Results for crystals of space group Fm-3m: elastic constant C11, formation energy and density

The table lists the elastic constant C11, formation energy and density of 8 crystals of space group Fm-3m, calculated with PET-OMat-S in UPET 0.3.1. Unlike the other columns, the mean atomic mass is determined by the composition alone and does not come from the calculations.

```
crystal	C11 (GPa)	formation energy (eV/atom)	density (g/cm³)	mean atomic mass (u)
AgPt7	269	-0.01	19.431	184.18
AuPt7	265	0.02	20.479	195.32
CuPt7	265	-0.07	19.549	178.64
GaRu3	260	0.14	10.910	93.23
AgMo3	250	0.57	10.127	98.93
NiW3	234	0.26	16.848	152.55
Ni3Pd	143	0.11	9.708	70.62
InPb3	34	0.01	9.864	184.10
```

Of all entries, AgPt7 has the highest elastic constant C11, at 269 GPa, and InPb3 the lowest, at 34 GPa. The density and the elastic constant C11 largely increase together: the higher the elastic constant C11, the higher the density in most cases. One deviation is found for AgPt7 and AuPt7. The elastic constant C11 is 269 GPa for AgPt7 and 265 GPa for AuPt7, while the density is 19.431 g/cm³ and 20.479 g/cm³, so the density of AgPt7 is lower despite its higher elastic constant C11. AuPt7 and GaRu3 have nearly the same elastic constant C11 (265 GPa and 260 GPa), but clearly different values of the density (20.479 g/cm³ and 10.910 g/cm³).